# Table of change in volume per atom and maximum atomic spin moment for point defects in crystals that contain nickel

Calculations with PBEsol in the unnamed plane-wave code supplied the change in volume per atom and maximum atomic spin moment shown below for 18 point defects in crystals that contain nickel.

| crystal | crystal structure | defect | change in volume (%) | max. spin moment of an atom (μB) |
|---|---|---|---|---|
| MnNi | P4/mmm | Hg-doped, cell of 36 atoms | 6.93 | 3.11 |
| Mn2Fe3Ni7 | Fmmm | 14.3% Ag | 6.21 | 3.01 |
| FeNi2Pt | Cmmm | 6.25% Pd | 1.25 | 2.94 |
| Al2Ni3 | P4/mmm | Pd-doped, cell of 40 atoms | 1.04 | 0.13 |
| NiMoO4 | P2/c | F-doped, cell of 24 atoms | 1.03 | 1.41 |
| Fe3Ni4Pd3Pt2 | P2/m | 25% Cu | 0.61 | 3.12 |
| FeCoNiPt | Pmmm | Al-doped, cell of 32 atoms | 0.61 | 2.86 |
| Fe8CoNi7 | P2/m | 7.14% Cu | 0.38 | 2.55 |
| MnFe2Co4Ni5 | Pmmm | 12.5% Cu | 0.36 | 2.71 |
| FeNi | P4/mmm | Cu-doped, cell of 32 atoms | 0.26 | 2.68 |
| Fe2Co3Ni3 | Pmmm | Cu-doped, cell of 32 atoms | 0.26 | 2.65 |
| Ta2NiO6 | P4_2/mnm | 12.5% Cr | −0.01 | 2.47 |
| MnFe2Ni5Pd4 | Pmm2 | 5% Co | −0.02 | 3.43 |
| MnFe3Ni12 | P4/mmm | 4.17% Co | −0.14 | 2.99 |
| Mn2CoNiP2 | P2_1/m | 12.5% Fe | −0.43 | 2.40 |
| FeNiPt2 | P4/mmm | 25% Co | −0.59 | 3.14 |
| NiPt3 | Cu3Au type | 8.33% Zn | −0.88 | 0.62 |
| DyNiSb | half-Heusler | 25% Hf | −2.37 | 4.69 |

Of the crystals listed, Hg-doped MnNi has the largest change in volume per atom, at 6.93 %, and DyNiSb with 25% Hf the smallest, at −2.37 %. Within this set, knowing the maximum atomic spin moment of a crystal says little about its change in volume per atom. Although the maximum atomic spin moment of Mn2Fe3Ni7 with 14.3% Ag (3.01 μB) is close to that of MnFe3Ni12 with 4.17% Co (2.99 μB), the change in volume per atom is 6.21 % for the one and −0.14 % for the other.